# Table of Fermi velocity, mean nearest-neighbour distance and density for crystals that contain nickel

For 7 crystals that contain nickel I give here the Fermi velocity, mean nearest-neighbour distance and density. The values come from my own calculations with MS1, run in VASP. Unlike the other columns, the mean atomic mass comes from the formula and not from any calculation.

| crystal | mean Fermi velocity (×10⁵ m/s) | mean nearest-neighbour distance (Å) | mean atomic mass (u) | density (g/cm³) |
|---|---|---|---|---|
| FeNi (P4/mmm) | 5.103 | 2.49 | 57 | 8.7 |
| CoNi (P4/mmm) | 4.503 | 2.42 | 59 | 9.3 |
| Al2NiRu (Heusler) | 4.262 | 2.53 | 53 | 7.1 |
| CoNi (CsCl type) | 3.993 | 2.43 | 59 | 8.8 |
| CoNi (R-3m) | 3.876 | 2.44 | 59 | 9.3 |
| NiMo (Pmma) | 3.371 | 2.57 | 77 | 10.0 |
| Ti2NiMo (P4/mmm) | 3.160 | 2.66 | 63 | 7.1 |

Of the crystals listed, FeNi has the highest Fermi velocity, 5.103 ×10⁵ m/s, and Ti2NiMo the lowest, 3.160 ×10⁵ m/s. I see a general tendency for the mean atomic mass to be lower in crystals whose Fermi velocity is higher. FeNi has a higher Fermi velocity than Al2NiRu (5.103 ×10⁵ m/s against 4.262 ×10⁵ m/s), yet its mean atomic mass is higher: 57 u against 53 u.